The following table gives calculated values of the density and mean nearest-neighbour distance for 8 crystals of space group Pm-3 that contain tin. All calculations were carried out with PBEsol in VASP.

| crystal | density (g/cm³) | mean nearest-neighbour distance (Å) |
|---|---|---|
| InW6Sn | 16.835 | 2.619 |
| V6InSn | 7.590 | 2.510 |
| Ta6SnSb | 15.194 | 2.695 |
| V6NiSn | 7.421 | 2.338 |
| Nb6IrSn | 10.393 | 2.608 |
| Ta6InSn | 15.015 | 2.706 |
| V6SiSn | 6.855 | 2.348 |
| Nb6InSn | 9.043 | 2.683 |

In most cases, a crystal with a higher density than another also had a larger mean nearest-neighbour distance. One exception was InW6Sn: its density was higher than that of Ta6InSn (16.835 g/cm³ against 15.015 g/cm³), yet its mean nearest-neighbour distance, 2.619 Å, was smaller than the 2.706 Å of Ta6InSn.

Among the crystals of the table, Ta6InSn had the largest mean nearest-neighbour distance, at 2.706 Å, and V6NiSn the smallest, at 2.338 Å. The series V6InSn 2.510 Å, Nb6InSn 2.683 Å, Ta6InSn 2.706 Å showed a steady rise of the mean nearest-neighbour distance as one element was replaced by the next one down its group.